The following table gives minimum direct gap, electron affinity and ionisation energy for 8 films with (001) faces. The values were obtained from LDA calculations performed with VASP. Prior to these calculations, all structures were relaxed using PBE.

| crystal | crystal structure | film | minimum direct gap (eV) | electron affinity (eV) | ionisation energy (eV) |
|---|---|---|---|---|---|
| HfO2(001) | Pbca | 15.3 Å | 3.5 | 4.06 | 7.59 |
| LaNbO4(001) | I4_1/a | 8.8 Å | 3.9 | 3.43 | 7.22 |
| CsAlBr4(001) | Pnma | 10.3 Å | 4.1 | 3.10 | 7.15 |
| HfTiO4(001) | P2_1/c | 10.4 Å | 2.5 | 4.36 | 6.90 |
| ZrHfO4(001) | P2_1/c | 10.8 Å | 3.4 | 3.45 | 6.86 |
| AgCl(001) | rock salt | 14.0 Å | 2.1 | 5.06 | 5.82 |
| BaO2(001) | I4/mmm | 3.5 Å | 2.7 | 2.06 | 4.61 |
| Sc4InN5(001) | I4/m | 6.8 Å | 1.1 | 3.18 | 4.30 |

Of all entries, the minimum direct gap is largest for CsAlBr4(001), at 4.1 eV, and smallest for Sc4InN5(001), at 1.1 eV. Ionisation energy and minimum direct gap broadly go together in this set, with a higher ionisation energy usually matched by a larger minimum direct gap. HfO2(001) and CsAlBr4(001) run against this tendency. The ionisation energy of HfO2(001) is higher (7.59 eV against 7.15 eV), yet its minimum direct gap is smaller (3.5 eV against 4.1 eV).